# Calculated surface energy, mean nearest-neighbour distance and work function of films that contain boron

The table lists the surface energy, mean nearest-neighbour distance and work function of 11 films that contain boron, calculated with r2SCAN in the unnamed code.

```
crystal,crystal structure,film,surface energy (J/m²),mean nearest-neighbour distance (Å),work function (eV)
YB6(111),Pm-3m,9.3 Å,1.392,1.799,4.26
VB2(10-11),P6/mmm,11.7 Å,2.150,1.884,4.65
LaNiBN(001),P4/nmm,7.4 Å,0.962,1.917,1.95
MoB2(11-20),P6/mmm,10.6 Å,2.228,1.942,5.30
NbB2(10-11),P6/mmm,12.5 Å,1.825,1.972,4.33
HfB2(10-11),P6/mmm,19.2 Å,3.051,2.023,4.29
BAs(110),zinc blende,5.1 Å,1.639,2.042,5.70
NbB(001),Cmcm,9.5 Å,3.319,2.070,3.38
ThRu2B2(001),Fddd,5.0 Å,2.221,2.163,3.13
Ta2BP(11-20),R-3m,8.3 Å,2.608,2.277,4.39
AlInBAs3(100),Imm2,5.7 Å,0.711,2.310,4.72
```

Surface energy: maximum 3.319 J/m² (NbB(001)), minimum 0.711 J/m² (AlInBAs3(100)). Sorting by surface energy gives no clear order in the mean nearest-neighbour distance.